## Table: formation energy and lattice parameter a of crystals of space group R3

Below: formation energy and lattice parameter a for 6 crystals of space group R3, as calculated with PET-OMAD-S+D3(BJ) in UPET.

```
crystal     formation energy (eV/atom)  a (Å)
AlGa5As4P2                       −0.31  6.754
Ru4Si3Ge                         −0.68  6.580
Al2InN3                          −0.99  5.589
Al4GaInN6                        −1.13  5.499
Al2GaN3                          −1.26  5.400
YScCl6                           −2.33  6.479
```

- In most cases, a crystal with a higher formation energy also showed a larger lattice parameter a.
- Al4GaInN6 and YScCl6 were one exception. Although Al4GaInN6 had the higher formation energy (−1.13 eV/atom, against −2.33 eV/atom for YScCl6), its lattice parameter a of 5.499 Å was smaller than the 6.479 Å of YScCl6.
- Of the crystals in the table, AlGa5As4P2 had the largest lattice parameter a (6.754 Å) and Al2GaN3 the smallest lattice parameter a (5.400 Å).